### Computed band gaps for a set of crystals of space group Cm

Here we compare 7 crystals of space group Cm in terms of their band gaps. The values were computed with AM05, using ABINIT 10.8.3. The geometries used here come from an earlier relaxation with PBEsol. Only the mean atomic mass is not a calculated quantity here. It is determined by the chemical formula.

| crystal | mean atomic mass (u) | band gap (eV) |
|---|---|---|
| Ge4SnTe5 | 105 | 0.2 |
| MgZn2CdSe3S | 67 | 1.4 |
| MgZn2CdSe2S2 | 61 | 1.7 |
| MgZn2CdSeS3 | 55 | 1.7 |
| YSc4InN6 | 39 | 0.5 |
| Sc4AlInN6 | 34 | 0.8 |
| NbVO5 | 32 | 1.6 |

Knowing the band gap of a crystal here tells us little about its mean atomic mass, since the two do not appear to be related in any clear way. For the 3 crystals that contain sulfur, the band gap averages 1.6 eV. The other crystals in the table average 0.8 eV.

Not every crystal considered here need be one that can be made. Some exist only on paper, and calculations of this kind cannot settle the question.